Calculated with MS2 in VASP 6.6.1, the density, mean nearest-neighbour distance and Fermi velocity of 8 crystals that contain palladium are summarized in the following table. The mean atomic mass is not a calculated quantity but follows directly from the chemical formula.

```
crystal  structure  mean atomic mass (u)  density (g/cm³)  mean nearest-neighbour distance (Å)  mean Fermi velocity (×10⁵ m/s)
PdPt          R-3m                   151            17.05                                 2.75                             3.7
ZnPd        P4/mmm                    86            10.39                                 2.62                            10.7
FePd        P4/mmm                    81            10.08                                 2.66                             5.2
FePd          R-3m                    81            10.01                                 2.65                             4.2
FePd     CsCl type                    81             9.82                                 2.61                             3.6
Pd2SiGe       P4mm                    78             8.88                                 2.51                             7.6
BePd     CsCl type                    58             8.74                                 2.42                             6.0
PdTe2    CdI2 type                   121             8.42                                 2.69                             6.7
```

At 2.75 Å, the mean nearest-neighbour distance of PdPt is the largest in the table. That of BePd, 2.42 Å, is the smallest. There is a clear tendency for the mean nearest-neighbour distance to be larger in crystals whose mean atomic mass is higher. For ZnPd and FePd (P4/mmm), the trend does not hold: the mean atomic mass is 86 u for ZnPd and 81 u for FePd (P4/mmm), whereas the mean nearest-neighbour distance is 2.62 Å and 2.66 Å, respectively, so the mean nearest-neighbour distance of ZnPd is smaller.